This entry collects 13 films with (100) faces that contain oxygen. For each one, the band gap and mean nearest-neighbour distance were calculated with r2SCAN, and the runs were done in the unnamed code.

| crystal | crystal structure | film | band gap (eV) | mean nearest-neighbour distance (Å) |
|---|---|---|---|---|
| LaClO(100) | P4/nmm | 10.3 Å | 4.521 | 2.578 |
| HfO2(100) | P4_2/nmc | 7.1 Å | 4.338 | 2.010 |
| ZrHfO4(100) | P2_1 | 10.2 Å | 4.044 | 2.036 |
| NbAlO4(100) | P2_1 | 9.7 Å | 3.016 | 1.861 |
| SrO2(100) | Cmcm | 12.9 Å | 2.933 | 1.822 |
| Li3SbO4(100) | I4/mmm | 8.3 Å | 2.748 | 1.969 |
| SnO2(100) | rutile | 7.2 Å | 2.166 | 2.019 |
| MgZn3O4(100) | – | 11 Å, Mg at the surface | 1.814 | 1.901 |
| Sr3SiO(100) | Pnma | 3.5 Å | 0.267 | 2.575 |
| Mg3Zn2O5(100) | C2/m | 4.3 Å | 0.000 | 1.880 |
| RuWO4(100) | Cmmm | 10.2 Å | 0.000 | 1.914 |
| Y2BiO2(100) | I4/mmm | 7.8 Å | 0.000 | 2.362 |
| Ba4Sr8As6O3(100) | – | 7 Å, Ba at the surface | 0.000 | 2.749 |

Knowing the band gap of a crystal here tells you little about its mean nearest-neighbour distance, because the two do not track each other in any clear way. The mean nearest-neighbour distance spans a range from 1.822 Å for SrO2(100) up to 2.749 Å for Ba4Sr8As6O3(100), which mark the smallest and largest values in the set.